# Tabulated ionisation energy, surface energy and electron affinity of films that contain indium

Listed below are 9 films that contain indium together with their ionisation energy, surface energy and electron affinity. These values were obtained from PBE calculations in Quantum ESPRESSO.

| crystal | crystal structure | film | ionisation energy (eV) | surface energy (J/m²) | electron affinity (eV) |
|---|---|---|---|---|---|
| Al2GaIn2Sb5(11-20) | R3m | 9.0 Å | 4.69 | 0.402 | 3.895 |
| AlInSbAs(110) | P222_1 | 4.4 Å | 5.15 | 0.350 | 3.869 |
| Al4InAs2P3(11-20) | R3m | 4.0 Å | 5.76 | 0.579 | 3.689 |
| In2S3(10-11) | R-3c | 8.2 Å | 6.72 | 0.060 | 5.303 |
| AlGaInN3(11-20) | P3m1 | 4.9 Å | 5.11 | 1.540 | 4.362 |
| In2SbAs(100) | P-4m2 | 20.4 Å | 4.56 | 0.388 | 4.458 |
| GaInN2(100) | Pmn2_1 | 8.5 Å | 5.43 | 1.240 | 4.690 |
| AlInP2(11-20) | R3m | 16.2 Å | 5.36 | 0.669 | 4.110 |
| AlIn2As3(11-20) | P3m1 | 4.3 Å | 5.30 | 0.401 | 3.612 |

The largest electron affinity in the table belongs to In2S3(10-11) (5.303 eV). The smallest belongs to AlIn2As3(11-20) (3.612 eV). From these data, no systematic connection between ionisation energy and electron affinity can be identified. Averaged over the 6 crystals that contain aluminium, the electron affinity is 3.923 eV. For the others, the average is 4.817 eV.